Calculated maximum atomic spin moment and lattice parameter b for crystals of space group Pnma

Below are 6 crystals of space group Pnma. Their maximum atomic spin moment and lattice parameter b come from LDA calculations carried out in Quantum ESPRESSO 7.5.

```
crystal  max. spin moment of an atom (μB)  b (Å)
FeB                                   1.1   2.93
MnCuP                                 1.1   3.35
MnAs                                  1.5   3.32
MnNiP                                 1.7   3.43
MnCoSi                                2.1   3.55
MnCoP                                 2.2   3.40
```

Crystals with a larger lattice parameter b mostly have a larger maximum atomic spin moment as well. MnCuP and MnAs go against this tendency: MnCuP has the larger lattice parameter b (3.35 Å against 3.32 Å), yet its maximum atomic spin moment, 1.1 μB, is smaller than that of MnAs, 1.5 μB.